Crystals that contain zirconium: density and Fermi velocity

The table below gives the density and Fermi velocity of 12 crystals that contain zirconium, which I calculated with r2SCAN in the unnamed code.

<table>
<tr><th>crystal</th><th>structure</th><th>density (g/cm³)</th><th>mean Fermi velocity (×10⁵ m/s)</th></tr>
<tr><td>ZrTaC2</td><td>P4/mmm</td><td>10.27</td><td>8.00</td></tr>
<tr><td>ZrGeN2</td><td>P4/mmm</td><td>6.60</td><td>7.01</td></tr>
<tr><td>ZrCrN2</td><td>P-3m1</td><td>6.59</td><td>5.27</td></tr>
<tr><td>ZrSi2</td><td>I4/mmm</td><td>4.98</td><td>5.15</td></tr>
<tr><td>ZrTiSi2</td><td>Pmmm</td><td>5.01</td><td>4.97</td></tr>
<tr><td>Zr3Hf</td><td>Cu3Au type</td><td>8.14</td><td>4.50</td></tr>
<tr><td>ZrCu</td><td>WC type</td><td>7.19</td><td>3.55</td></tr>
<tr><td>ScZr3</td><td>Cu3Au type</td><td>5.65</td><td>3.27</td></tr>
<tr><td>ZrMoGe2</td><td>R-3m</td><td>7.50</td><td>3.22</td></tr>
<tr><td>ZrNbCN</td><td>Pmm2</td><td>7.23</td><td>3.15</td></tr>
<tr><td>ZrCu</td><td>Cmcm</td><td>7.39</td><td>2.48</td></tr>
<tr><td>ZrTiGe</td><td>R3m</td><td>5.78</td><td>2.33</td></tr>
</table>

I find the largest value of density for ZrTaC2, 10.27 g/cm³, and the smallest for ZrSi2, 4.98 g/cm³. The Fermi velocity and the density do not follow each other in any clear way here.